Calculated net spin moment per atom, volume per atom and formation energy for crystals of space group P4/mmm that contain cobalt

We start from 16 crystals of space group P4/mmm that contain cobalt. For each of them the table gives the net spin moment per atom, volume per atom and formation energy, calculated at the PBE level with VASP 6.6.1.

| crystal | net moment per atom (μB) | volume per atom (Å³) | formation energy (eV/atom) |
|---|---|---|---|
| Co2NiAg | 1.01 | 12.6 | 0.33 |
| CoNiPd2 | 0.83 | 13.3 | 0.06 |
| Fe13Co3 | 2.32 | 11.5 | −0.03 |
| Fe2CoNi8Pd | 1.07 | 11.5 | −0.04 |
| Fe3Co2 | 2.30 | 11.5 | −0.06 |
| FeCoNi5Pt | 1.02 | 11.7 | −0.06 |
| MnGaCo2C | 0.51 | 10.7 | −0.10 |
| MnFeCo2Ni2Pt2 | 1.38 | 12.6 | −0.12 |
| TaCo6Mo | 0.15 | 11.7 | −0.13 |
| Ti2Nb2Co5Ni | 0.42 | 13.2 | −0.18 |
| Ti2CoCu | 0.11 | 13.9 | −0.21 |
| ZrTa2CoRu | 0.00 | 16.6 | −0.23 |
| Y2In8Co | 0.00 | 23.5 | −0.32 |
| Zr5Co4Ni | 0.00 | 16.3 | −0.32 |
| Y5Co4Rh11C4 | 0.00 | 14.2 | −0.40 |
| AlCoBi2O6 | 0.06 | 10.9 | −1.46 |

Compare the net spin moment per atom with the formation energy: where one is larger, the other is usually higher too. The tendency does not hold for Fe3Co2 and Co2NiAg. The net spin moment per atom of Fe3Co2 is larger, 2.30 μB against 1.01 μB, but its formation energy, −0.06 eV/atom, is lower than that of Co2NiAg, 0.33 eV/atom. Compare also MnFeCo2Ni2Pt2 with CoNiPd2. With 1.38 μB against 0.83 μB, MnFeCo2Ni2Pt2 has the larger net spin moment per atom, while its formation energy is lower: −0.12 eV/atom for MnFeCo2Ni2Pt2 and 0.06 eV/atom for CoNiPd2. Averaged over the 5 crystals that contain iron, the net spin moment per atom is 1.62 μB. For the remaining crystals the average is 0.28 μB.